**Table of mean nearest-neighbour distance, band gap and electron affinity for films that contain lead**

Here are 11 films that contain lead. The mean nearest-neighbour distance, band gap and electron affinity in each row come from LDA calculations run in VASP 6.6.1.

```json
[
  {"crystal": "Pb2SeS(11-20)", "crystal structure": "R3m", "film": "6.3 Å", "mean nearest-neighbour distance (Å)": 2.6764, "band gap (eV)": 0.389, "electron affinity (eV)": 4.281},
  {"crystal": "Sn2Pb3S5(001)", "crystal structure": "–", "film": "15 Å, Sn at the surface", "mean nearest-neighbour distance (Å)": 2.7477, "band gap (eV)": 0.466, "electron affinity (eV)": 4.263},
  {"crystal": "SnPbTe2(11-20)", "crystal structure": "R-3m", "film": "8.9 Å", "mean nearest-neighbour distance (Å)": 2.9619, "band gap (eV)": 0.526, "electron affinity (eV)": 4.200},
  {"crystal": "PbS(001)", "crystal structure": "–", "film": "15 Å, Pb at the surface", "mean nearest-neighbour distance (Å)": 2.8029, "band gap (eV)": 0.559, "electron affinity (eV)": 3.862},
  {"crystal": "SiPbC2(11-20)", "crystal structure": "P3m1", "film": "3.4 Å", "mean nearest-neighbour distance (Å)": 1.8602, "band gap (eV)": 0.592, "electron affinity (eV)": 4.482},
  {"crystal": "PbSe(110)", "crystal structure": "rock salt", "film": "13.1 Å", "mean nearest-neighbour distance (Å)": 2.8556, "band gap (eV)": 0.669, "electron affinity (eV)": 4.135},
  {"crystal": "BaPbTe2(110)", "crystal structure": "–", "film": "10 Å, Pb at the surface", "mean nearest-neighbour distance (Å)": 3.1803, "band gap (eV)": 0.703, "electron affinity (eV)": 4.804},
  {"crystal": "Pb5SeS4(110)", "crystal structure": "I4/mmm", "film": "11.8 Å", "mean nearest-neighbour distance (Å)": 2.7674, "band gap (eV)": 0.862, "electron affinity (eV)": 3.689},
  {"crystal": "SrPb2S3(001)", "crystal structure": "–", "film": "9 Å, Pb at the surface", "mean nearest-neighbour distance (Å)": 2.8481, "band gap (eV)": 0.956, "electron affinity (eV)": 3.758},
  {"crystal": "BaCu2PbO3(100)", "crystal structure": "–", "film": "13 Å, Pb at the surface", "mean nearest-neighbour distance (Å)": 1.9521, "band gap (eV)": 0.979, "electron affinity (eV)": 3.627},
  {"crystal": "CsPbBr3(010)", "crystal structure": "Pnma", "film": "4.5 Å", "mean nearest-neighbour distance (Å)": 2.9790, "band gap (eV)": 3.105, "electron affinity (eV)": 3.003}
]
```

Crystals with a larger electron affinity mostly have a smaller band gap. Compare BaPbTe2(110) and SnPbTe2(11-20). The electron affinity of BaPbTe2(110) is larger, 4.804 eV against 4.200 eV, but its band gap is larger: 0.703 eV against 0.526 eV. The band gap ranges from 0.389 eV for Pb2SeS(11-20) up to 3.105 eV for CsPbBr3(010).